The following table contains calculated maximum shift of a host atom and outward shift of the neighbours for 12 copper vacancies. All calculations used EAM and were run in LAMMPS.

```
crystal   crystal structure                                                                 defect  max. shift of a host atom (Å)  mean outward shift of neighbours (Å)
ZrCu5                 F-43m                            Cu vacancy (16-fold site), cell of 23 atoms                           0.03                                  0.02
CuAu3            Cu3Au type                                           Cu vacancy, cell of 31 atoms                           0.01                                 -0.01
AlCu                 P4/mmm  Cu vacancy, +1.5% biaxial strain in the (001) plane, cell of 31 atoms                           0.05                                 -0.01
Al7Cu                  Pmmm                                           Cu vacancy, cell of 31 atoms                           0.06                                 -0.01
Al2Cu                  Cmmm                                           Cu vacancy, cell of 35 atoms                           0.05                                 -0.01
Cu                 P6_3/mmc                             Cu vacancy (site 1 of 2), cell of 35 atoms                           0.03                                 -0.02
CuAu6                  R-3m                                           Cu vacancy, cell of 27 atoms                           0.06                                 -0.03
NiCu2                  Immm                                           Cu vacancy, cell of 26 atoms                           0.09                                 -0.03
CuPt                   R-3m                                           Cu vacancy, cell of 31 atoms                           0.07                                 -0.04
CoCuAg2                  Cm             Cu vacancy (next to 5 Ag, 2 Co and 5 Cu), cell of 23 atoms                           0.14                                 -0.04
NiCu9Pt2               Cmmm                             Cu vacancy (site 3 of 4), cell of 23 atoms                           0.10                                 -0.05
AlNiCuAg              F-43m                                           Cu vacancy, cell of 31 atoms                           0.36                                 -0.17
```

The outward shift of the neighbours and the maximum shift of a host atom are inversely correlated in this set: a larger outward shift of the neighbours is mostly accompanied by a smaller maximum shift of a host atom. A comparison of the Cu vacancy in Al7Cu and the Cu vacancy in Cu runs against this tendency. The Cu vacancy in Al7Cu has the larger outward shift of the neighbours of the two (-0.01 Å against -0.02 Å), while its maximum shift of a host atom (0.06 Å) is larger than that of the Cu vacancy in Cu (0.03 Å). The 3 crystals that contain nickel have a mean maximum shift of a host atom of 0.18 Å, compared with 0.06 Å for the remainder. The values of maximum shift of a host atom span the interval between 0.01 Å, for the Cu vacancy in CuAu3, and 0.36 Å, for the Cu vacancy in AlNiCuAg.